# Computed maximum instantaneous d-shell moment, band gap and maximum lasting d-shell moment of crystals that contain hydrogen

For 6 crystals that contain hydrogen, the maximum instantaneous d-shell moment, band gap and maximum lasting d-shell moment given here were computed at the PBEsol+DMFT level using w2dynamics 1.1.5 on the bands of Quantum ESPRESSO 7.5. Structural relaxation was carried out beforehand with r2SCAN+D3(BJ), and the resulting structures were used without further change. The DMFT results are for the paramagnetic state at 600 K. Of the quantities listed, the mean atomic mass is the one determined by the formula and not by the calculations.

```
crystal,mean atomic mass (u),max. instantaneous moment of a d shell (μB),band gap (eV),max. lasting moment of a d shell (μB)
PdH12C12N2Cl4 (P-1),14.0,0.83,1.6,0.02
CuH12C4I2N20 (P4nc),16.9,0.87,2.0,0.73
CuH12C4Br2N20 (P4nc),14.5,0.88,2.3,0.74
CuH12C4N20Cl2 (P4nc),12.2,0.88,2.0,0.75
CuH12C4N20F2 (P4nc),11.3,0.90,2.7,0.77
NiH12C12N2Cl4 (P-1),12.4,1.61,1.3,1.52
```

The maximum lasting d-shell moments and maximum instantaneous d-shell moments broadly follow each other: where the maximum lasting d-shell moment is larger, the maximum instantaneous d-shell moment is mostly larger too. The maximum instantaneous d-shell moments range from 0.83 μB for PdH12C12N2Cl4 to 1.61 μB for NiH12C12N2Cl4.